Let's start with the table. It has 11 crystals that contain rhodium, and the net spin moment per atom and volume per atom for each come from calculations with PBE+U in VASP.

| crystal | net moment per atom (μB) | volume per atom (Å³) |
|---|---|---|
| GdAl2Rh4Ge4 (I-42m) | 0.00 | 17.85 |
| NaMnRhF6 (P4_2nm) | 0.00 | 13.55 |
| Ba3MnRh2O9 (P6_3/mmc) | 0.00 | 14.05 |
| CoRhPb3O6 (C2/c) | 0.22 | 14.92 |
| Cr2Rh2O7 (Fd-3m) | 0.36 | 10.06 |
| Sr2MnRhO6 (P-3m1) | 0.40 | 12.46 |
| Gd2Ga2Rh15C3 (R-3m) | 0.64 | 15.02 |
| Eu4Rh7Pb6 (Im-3m) | 1.66 | 22.51 |
| GdAlRh (Pnma) | 2.41 | 19.73 |
| Eu3Rh2Si2 (Pbcm) | 3.03 | 23.07 |
| Eu12Rh5Sb (Immm) | 4.86 | 30.53 |

A crystal with a larger volume per atom here usually also has a larger net spin moment per atom, though it isn't a strict rule. Not every crystal fits, though. GdAl2Rh4Ge4 has a volume per atom of 17.85 Å³ against 12.46 Å³ for Sr2MnRhO6, but its net spin moment per atom, at 0.00 μB, is smaller than the 0.40 μB of Sr2MnRhO6.

Whether all of these crystals can be made is a separate question that calculations of this kind do not answer, since some exist only on paper.